**Calculated density of states near the Fermi level and substitution energy of silver-doped crystals that contain silicon**

Using VASP 6.6.1 at the r2SCAN level, we obtain the density of states near the Fermi level and substitution energy for 12 silver-doped crystals that contain silicon. The table below summarizes them.

| crystal | crystal structure | defect | DOS within 0.4 eV of the Fermi level (states/eV per atom) | substitution energy (eV) |
|---|---|---|---|---|
| PtSi | Pnma | Ag-doped, cell of 32 atoms | 0.206 | 0.50 |
| ZrWMo2Si4 | Pmm2 | Ag-doped, cell of 32 atoms | 0.463 | 0.93 |
| ScAuSi | P-6m2 | Ag-doped, cell of 24 atoms | 0.377 | 1.03 |
| Pt2Si | I4/mmm | Ag-doped, cell of 24 atoms | 0.261 | 1.82 |
| Ni2Ir3RuSi3 | P3m1 | Ag-doped, cell of 36 atoms | 0.653 | 1.87 |
| FePdSi4 | R-3m | Ag-doped, cell of 24 atoms | 0.310 | 2.13 |
| HfNi2Si2 | I4/mmm | Ag-doped, cell of 25 atoms | 0.478 | 2.29 |
| NiPdSi2 | Pmn2_1 | Ag-doped, cell of 32 atoms | 0.291 | 2.31 |
| Ta2Si | I4/mcm | Ag-doped, cell of 24 atoms | 0.513 | 2.33 |
| Ni3PtSi4 | Pm | Ag-doped, cell of 32 atoms | 0.288 | 2.67 |
| Ti2NiPtSi2 | Pmn2_1 | Ag-doped, cell of 24 atoms | 0.497 | 2.77 |
| WSi2 | I4/mmm | Ag-doped, cell of 27 atoms | 0.278 | 3.13 |

Knowing the substitution energy of a crystal in this table tells little about its density of states near the Fermi level. The calculations treat the defects as neutral and take the pure elements as the source and sink of the exchanged atoms.